**Band gaps in a set of crystals of space group I-4m2**

Using VASP at the TPSS level, I obtained the band gaps for 8 crystals of space group I-4m2, as tabulated below. The structures used here had been relaxed beforehand with PBEsol, a different method. Unlike the other columns, the mean atomic mass requires no calculation and is derived from the formula alone.

```
crystal,band gap (eV),mean atomic mass (u)
ZrHfGe2O8,4.24,45.2
LuYV2O8,3.03,41.1
Zn2BeSe3,2.23,62.8
Al2GaAs3,1.42,58.1
Si9Ge,0.57,32.5
HfVCoSi2,0.00,68.9
HfCoPtSi2,0.00,97.7
GeBiSbSe4,0.00,102.8
```

Crystals with a higher mean atomic mass tend to have a smaller band gap. An exception: ZrHfGe2O8 has a higher mean atomic mass than Si9Ge (45.2 u against 32.5 u), yet its band gap of 4.24 eV is larger than the 0.57 eV of Si9Ge. Among the crystals, 3 contain silicon. Their mean band gap is 0.19 eV, compared with 2.18 eV for the others.

Calculations of this type leave open whether each crystal can be made. Several of them are known only on paper.